All values in the table were calculated with vdW-DF-cx in SIESTA and give the degree of spin polarisation near the Fermi level, maximum atomic spin moment and Fermi velocity of 8 crystals of three elements.

| crystal | structure | degree of spin polarisation (%) | max. spin moment of an atom (μB) | mean Fermi velocity (×10⁵ m/s) |
|---|---|---|---|---|
| Mn2CoNi | P2/m | 9.44 | 1.5 | 1.92 |
| MnAuSb | half-Heusler | 39.32 | 4.3 | 4.29 |
| V2MnFe | P4/mmm | 42.01 | 0.6 | 2.48 |
| Fe2NiPt | Pmmm | 45.72 | 2.7 | 4.05 |
| Co2AgIr | P4/mmm | 58.91 | 1.8 | 2.88 |
| MnPtSb | half-Heusler | 71.16 | 3.9 | 7.39 |
| CaCoO2 | P4/mmm | 74.24 | 1.6 | 2.73 |
| MnNiSb | half-Heusler | 97.81 | 3.6 | 8.03 |

Among these crystals, MnNiSb has the highest Fermi velocity, at 8.03 ×10⁵ m/s, and Mn2CoNi the lowest Fermi velocity, at 1.92 ×10⁵ m/s. As a tendency, a larger maximum atomic spin moment is found together with a higher Fermi velocity. Compared with MnAuSb, MnNiSb has the higher Fermi velocity (8.03 ×10⁵ m/s against 4.29 ×10⁵ m/s), yet its maximum atomic spin moment is smaller, at 3.6 μB against 4.3 μB.